## Values of formation energy and mean nearest-neighbour distance for crystals of space group Cmmm that contain tellurium

The table lists the formation energy and mean nearest-neighbour distance of 17 crystals of space group Cmmm that contain tellurium, calculated with MACE-MPA-0 in MACE.

\begin{tabular}{lrr}
\hline
crystal & formation energy (eV/atom) & mean nearest-neighbour distance (Å) \\
\hline
MnGe3Te4 & -0.11 & 2.9568 \\
HfTeO4 & -2.33 & 2.1206 \\
NbCrTe4 & -0.18 & 2.6975 \\
Pb6Te4SeS & -0.44 & 3.1341 \\
Ge3PbTe4 & -0.15 & 3.0330 \\
GeTeSe4 & 0.09 & 2.6596 \\
HfTiTe4 & -0.64 & 2.7672 \\
TaTeO & -1.29 & 2.3135 \\
NbVTe4 & -0.25 & 2.7031 \\
Nb2Te5 & -0.10 & 2.7136 \\
InSbTe4 & 0.06 & 2.9627 \\
GeTeO4 & -1.30 & 1.9741 \\
Ge3SnTe4 & -0.15 & 3.0197 \\
CuGe3Te4 & -0.05 & 2.9034 \\
InSbTe2O2 & -0.74 & 2.4953 \\
NbTeO & -1.28 & 2.3150 \\
Bi4TeSO4 & -1.04 & 2.5349 \\
\hline
\end{tabular}

No crystal in the table exceeds the formation energy of GeTeSe4 (0.09 eV/atom), and none falls below that of HfTeO4 (-2.33 eV/atom). A larger mean nearest-neighbour distance mostly goes with a higher formation energy. An exception is Pb6Te4SeS: its mean nearest-neighbour distance is larger than that of GeTeSe4 (3.1341 Å against 2.6596 Å), yet its formation energy is lower (-0.44 eV/atom against 0.09 eV/atom). Among the crystals, 6 contain oxygen. Their mean formation energy is -1.33 eV/atom, that of the others -0.17 eV/atom.